### Table of minimum direct gap, ionisation energy and electron affinity for films with (110) faces

This section reports calculated values of the minimum direct gap, ionisation energy and electron affinity for 9 films with (110) faces. All calculations were carried out in VASP 6.6.1 at the r2SCAN+rVV10 level. All calculations used structures that had previously been relaxed with r2SCAN.

| crystal | crystal structure | film | minimum direct gap (eV) | ionisation energy (eV) | electron affinity (eV) |
|---|---|---|---|---|---|
| BP(110) | zinc blende | 14.4 Å | 1.6 | 5.7 | 5.12 |
| HgSe(110) | zinc blende | 8.7 Å | 0.8 | 5.5 | 4.74 |
| BeSnAs2(110) | I-42d | 11.9 Å | 1.0 | 5.2 | 4.59 |
| TaC(110) | zinc blende | 6.8 Å | 0.3 | 4.4 | 4.11 |
| BN(110) | zinc blende | 15.3 Å | 3.7 | 6.9 | 3.84 |
| PbTe(110) | rock salt | 9.1 Å | 1.2 | 5.0 | 3.78 |
| ZnS(110) | zinc blende | 7.6 Å | 3.0 | 6.3 | 3.36 |
| AlN(110) | zinc blende | 7.7 Å | 3.3 | 5.7 | 2.88 |
| Rb2ICl(110) | P4/mmm | 14.6 Å | 4.3 | 5.4 | 1.25 |

- The electron affinity ranges from 1.25 eV for Rb2ICl(110) to 5.12 eV for BP(110).
- The minimum direct gap and the electron affinity show a broad tendency to run in opposite directions. Crystals with a larger minimum direct gap mostly have a smaller electron affinity.
- Against this tendency, BP(110) has a larger minimum direct gap than TaC(110) (1.6 eV and 0.3 eV) but a larger electron affinity (5.12 eV and 4.11 eV).
- The comparison between BN(110) and ZnS(110) yields an additional exception, since BN(110) combines the larger minimum direct gap (3.7 eV versus 3.0 eV) with an electron affinity that is larger than that of ZnS(110) (3.84 eV versus 3.36 eV).